Results for crystals of space group P-31m that contain oxygen: elastic constant C11 and lattice parameter c

The table below lists the elastic constant C11 and lattice parameter c of 10 crystals of space group P-31m that contain oxygen, all calculated with SevenNet-0 in SevenNet.

```
crystal	C11 (GPa)	c (Å)
NiP2O6	382	4.574
Na5Pb2O6	112	6.484
NiSb2O6	268	4.526
Cu5Pb2O6	107	6.081
Au5Pb2O6	99	6.514
NiAs2O6	316	4.542
PbAs2O6	228	5.580
ZrGe2O6	349	4.620
PbSb2O6	196	5.482
Sn6O	79	5.466
```

Of the crystals in the table, NiP2O6 had the highest elastic constant C11 (382 GPa) and Sn6O the lowest elastic constant C11 (79 GPa). A larger lattice parameter c tended to go with a lower elastic constant C11 in this table.

One case ran the other way: Na5Pb2O6, with the larger lattice parameter c (6.484 Å against 5.466 Å for Sn6O), had an elastic constant C11 of 112 GPa, higher than the 79 GPa of Sn6O. For the 3 crystals that contain nickel, the mean elastic constant C11 came to 322 GPa. For the remaining crystals it came to 167 GPa. Series: NiP2O6 382 GPa, NiAs2O6 316 GPa, NiSb2O6 268 GPa. Down the group, the elastic constant C11 fell at each step.